The values below are calculated with rVV10 in the unnamed plane-wave code and cover the layer spacing, effective hole mass and band gap of 12 sheets that contain tellurium.

```
crystal,form,layer spacing (Å),hole mass (mₑ),band gap (eV)
PbAs2Te2Se2,2 layers,13.457,0.39,0.4
SiBiTe3,2 layers,7.206,0.52,0.9
ThTe3,2 layers,10.435,0.92,0.5
ScInTe3,2 layers,10.886,0.22,0.4
MoTe2,3 layers,7.120,1.61,0.8
Bi3SbTe6,2 layers,10.411,0.24,0.5
InGeTe3,2 layers,7.165,0.23,0.5
MoTeS,2 layers,6.884,2.34,0.8
Bi2Te3,3 layers,10.666,0.30,0.4
GeBiTe3,2 layers,7.227,0.46,0.5
WTe2,2 layers,7.136,0.42,1.0
TiGeTe6,2 layers,6.940,0.16,0.3
```

The band gap and the effective hole mass follow a common tendency, with a larger band gap generally going with a larger effective hole mass. Compared with PbAs2Te2Se2, InGeTe3 has a larger band gap (0.5 eV against 0.4 eV) but a smaller effective hole mass (0.23 mₑ against 0.39 mₑ), contrary to the trend. MoTeS has the largest effective hole mass in the table (2.34 mₑ), and TiGeTe6 has the smallest effective hole mass (0.16 mₑ).